Crystals that contain palladium: phonon-limited resistivity at 300 K, volume per atom and c-axis Drude plasma energy

Here we collect 12 crystals that contain palladium and list their phonon-limited resistivity at 300 K, volume per atom and c-axis Drude plasma energy. All values were calculated with r2SCAN, using the unnamed code.

```json
[
  {"crystal": "Zr2PdSb3 (P-4m2)", "resistivity from phonons at 300 K (μΩ cm)": 40, "volume per atom (Å³)": 22.5, "c-axis Drude plasma energy (eV)": 1.49},
  {"crystal": "Pd5Mo (P-62m)", "resistivity from phonons at 300 K (μΩ cm)": 47, "volume per atom (Å³)": 14.8, "c-axis Drude plasma energy (eV)": 3.19},
  {"crystal": "V3Pd2 (I4/mmm)", "resistivity from phonons at 300 K (μΩ cm)": 22, "volume per atom (Å³)": 13.9, "c-axis Drude plasma energy (eV)": 3.22},
  {"crystal": "In3NiPd (P3m1)", "resistivity from phonons at 300 K (μΩ cm)": 8, "volume per atom (Å³)": 18.8, "c-axis Drude plasma energy (eV)": 4.50},
  {"crystal": "InAuPd2 (P4/mmm)", "resistivity from phonons at 300 K (μΩ cm)": 10, "volume per atom (Å³)": 16.6, "c-axis Drude plasma energy (eV)": 4.64},
  {"crystal": "In2AuPd2 (P3m1)", "resistivity from phonons at 300 K (μΩ cm)": 11, "volume per atom (Å³)": 19.3, "c-axis Drude plasma energy (eV)": 4.99},
  {"crystal": "PdRu (P4/nmm)", "resistivity from phonons at 300 K (μΩ cm)": 10, "volume per atom (Å³)": 14.2, "c-axis Drude plasma energy (eV)": 5.24},
  {"crystal": "PdSn (NiAs type)", "resistivity from phonons at 300 K (μΩ cm)": 12, "volume per atom (Å³)": 20.1, "c-axis Drude plasma energy (eV)": 6.04},
  {"crystal": "InCuPd2 (P4/mmm)", "resistivity from phonons at 300 K (μΩ cm)": 8, "volume per atom (Å³)": 15.2, "c-axis Drude plasma energy (eV)": 6.15},
  {"crystal": "Au3Pd (I4/mmm)", "resistivity from phonons at 300 K (μΩ cm)": 3, "volume per atom (Å³)": 16.8, "c-axis Drude plasma energy (eV)": 7.24},
  {"crystal": "Cu2Pd (I4/mmm)", "resistivity from phonons at 300 K (μΩ cm)": 2, "volume per atom (Å³)": 12.6, "c-axis Drude plasma energy (eV)": 7.28},
  {"crystal": "In2Pd (P4/mmm)", "resistivity from phonons at 300 K (μΩ cm)": 11, "volume per atom (Å³)": 21.3, "c-axis Drude plasma energy (eV)": 7.49}
]
```

A higher phonon-limited resistivity at 300 K usually goes with a lower c-axis Drude plasma energy in this table. This is a tendency, and it has exceptions. PdSn and In3NiPd run against this: PdSn has the higher phonon-limited resistivity at 300 K (12 μΩ cm against 8 μΩ cm), yet its c-axis Drude plasma energy is higher (6.04 eV against 4.50 eV). If we sort the table by phonon-limited resistivity at 300 K, Pd5Mo comes out on top with 47 μΩ cm and Cu2Pd at the bottom with 2 μΩ cm.